This table contains calculated values of maximum zone-centre phonon frequency without LO shift and mean nearest-neighbour distance for 8 crystals that contain calcium. All calculations were done in MACE 0.3.16 using MACE-MPA-0.

```
crystal     structure  max. phonon at Γ, no LO shift (cm⁻¹)  mean nearest-neighbour distance (Å)
CaAgAs       P6_3/mmc                                201.18                                 2.81
CaIn2Se4        I-42m                                198.55                                 2.67
CaOsS3         I4/mcm                                439.06                                 2.49
Ca2GaAuO4      P4/mmm                                604.70                                 2.20
BaCaHf2O6        P4mm                                767.34                                 2.18
SrCaTi2O6       Fm-3m                                840.19                                 2.12
CaZrO3             Cm                                697.15                                 2.11
SrCaSb4O12      P-31m                                642.38                                 2.07
```

There is a tendency for the maximum zone-centre phonon frequency without LO shift to be lower in crystals whose mean nearest-neighbour distance is larger. BaCaHf2O6 has a larger mean nearest-neighbour distance than SrCaSb4O12 (2.18 Å against 2.07 Å), but its maximum zone-centre phonon frequency without LO shift is higher (767.34 cm⁻¹ against 642.38 cm⁻¹). Separating the 5 crystals that contain oxygen from the others gives mean maximum zone-centre phonon frequencies without LO shift of 710.35 cm⁻¹ and 279.60 cm⁻¹, respectively. SrCaTi2O6 has the highest maximum zone-centre phonon frequency without LO shift (840.19 cm⁻¹) and CaIn2Se4 the lowest (198.55 cm⁻¹).